Density, mean nearest-neighbour distance and formation energy for a set of crystals that contain silicon

Using VASP with PBE, density, mean nearest-neighbour distance and formation energy were computed for 11 crystals that contain silicon, and these values make up the table below. Mean atomic masses need no calculation of this kind, since they follow from the formula.

| crystal | structure | density (g/cm³) | mean atomic mass (u) | mean nearest-neighbour distance (Å) | formation energy (eV/atom) |
|---|---|---|---|---|---|
| Si3GeO8 | P321 | 2.37 | 23.7 | 1.632 | -2.4947 |
| Si3P4 | P6_3 | 2.28 | 29.7 | 2.253 | 0.0563 |
| ZrNiSi4 | R-3m | 4.58 | 43.7 | 2.400 | -0.4036 |
| HfIn2SiO7 | Cm | 5.91 | 49.8 | 1.845 | -2.3883 |
| Si3Sn | Fmm2 | 3.34 | 50.7 | 2.433 | 0.1923 |
| Co8SiGe3 | P-6m2 | 8.75 | 59.8 | 2.348 | -0.1572 |
| TiNbSiGe | Pmmn | 6.28 | 60.4 | 2.583 | -0.4148 |
| Ni2Pd2SiGe | P-6m2 | 9.05 | 71.8 | 2.462 | -0.4040 |
| TaSi2 | I4/mmm | 8.89 | 79.0 | 2.689 | -0.4013 |
| Ta3Si4Ge2 | C2 | 9.69 | 88.9 | 2.598 | -0.3669 |
| Ni2Pt2IrSi4 | P3m1 | 9.89 | 90.2 | 2.367 | -0.3313 |

The mean nearest-neighbour distance ranges from 1.632 Å for Si3GeO8 up to 2.689 Å for TaSi2. Next, set mean atomic mass against mean nearest-neighbour distance. On the whole, the crystals with a higher mean atomic mass are those with a larger mean nearest-neighbour distance. Ni2Pt2IrSi4 runs against this trend. Its mean atomic mass is higher than that of TiNbSiGe (90.2 u against 60.4 u), yet its mean nearest-neighbour distance is smaller (2.367 Å against 2.583 Å). Both HfIn2SiO7 and Si3Sn have close values of mean atomic mass (49.8 u and 50.7 u), yet HfIn2SiO7 has a mean nearest-neighbour distance of 1.845 Å and Si3Sn one of 2.433 Å. Not all of the crystals here need be makeable, and calculations of this kind cannot settle that. Some exist only on paper.